Calculated band gaps for crystals that contain oxygen

The table lists the band gaps of 7 crystals that contain oxygen, calculated with r2SCAN in VASP. Before these calculations, PBEsol relaxes the crystal structures. Unlike the other columns, the mean atomic mass follows directly from the formula.

| crystal | structure | mean atomic mass (u) | band gap (eV) |
|---|---|---|---|
| Si3GeO8 | Pmm2 | 23.7 | 4.7 |
| NaLaZr2O6 | Fm-3m | 44.0 | 3.2 |
| CdBi2O6 | P-31m | 69.6 | 0.3 |
| NbInO2 | R-3m | 59.9 | 0.0 |
| Y2TeO6 | R-3 | 44.6 | 3.6 |
| Zn4S3O | Pm-3m | 46.7 | 0.0 |
| TiWO4 | P-4m2 | 49.3 | 0.0 |

Crystals with a higher mean atomic mass mostly have a smaller band gap. Compare CdBi2O6 with Zn4S3O: CdBi2O6 has the higher mean atomic mass (69.6 u versus 46.7 u) but the larger band gap (0.3 eV versus 0.0 eV).